Crystals that contain oxygen and their calculated band gap, formation energy and mean nearest-neighbour distance

Calculations with LDA in ABINIT have given us the band gap, formation energy and mean nearest-neighbour distance of 16 crystals that contain oxygen, which are set out in the table below.

```
crystal	structure	band gap (eV)	formation energy (eV/atom)	mean nearest-neighbour distance (Å)
In2CO	P-6m2	0.0	-0.18	2.21
BaCu2O2	I4_1/amd	1.2	-1.52	1.96
SrCu2O2	I4_1/amd	1.7	-1.58	1.92
CaSnO3	Amm2	1.6	-2.43	2.05
Ba4SO3	Pm-3m	1.7	-2.45	2.86
SrCaSn2O6	Imm2	2.4	-2.57	2.10
ZrTiPb2O6	I4mm	2.2	-2.71	2.04
HfSnO4	Cmmm	2.5	-2.96	2.05
SrHf2ZnO6	P4/mmm	0.4	-3.02	2.17
SiO2	P6_422	5.6	-3.16	1.60
SiO2	rutile	6.0	-3.16	1.75
SiO2	P3_221	5.9	-3.17	1.60
SrCaO2	R-3m	3.2	-3.20	2.42
Al2O3	Cmcm	5.0	-3.21	1.85
TiO2	rutile	1.9	-3.43	1.93
ZrO2	P2_1/c	3.6	-3.85	2.07
```

Of all the entries, SiO2 (rutile) shows the largest band gap, namely 6.0 eV, and In2CO the smallest, namely 0.0 eV. The table suggests that a larger band gap goes, more often than not, with a lower formation energy. Against this trend, SiO2 (P6_422) combines a larger band gap than TiO2 (5.6 eV versus 1.9 eV) with a formation energy that is higher (-3.16 eV/atom versus -3.43 eV/atom). Taking the mean band gap separately, we obtain 5.8 eV for the 3 crystals that contain silicon and 2.1 eV for all others.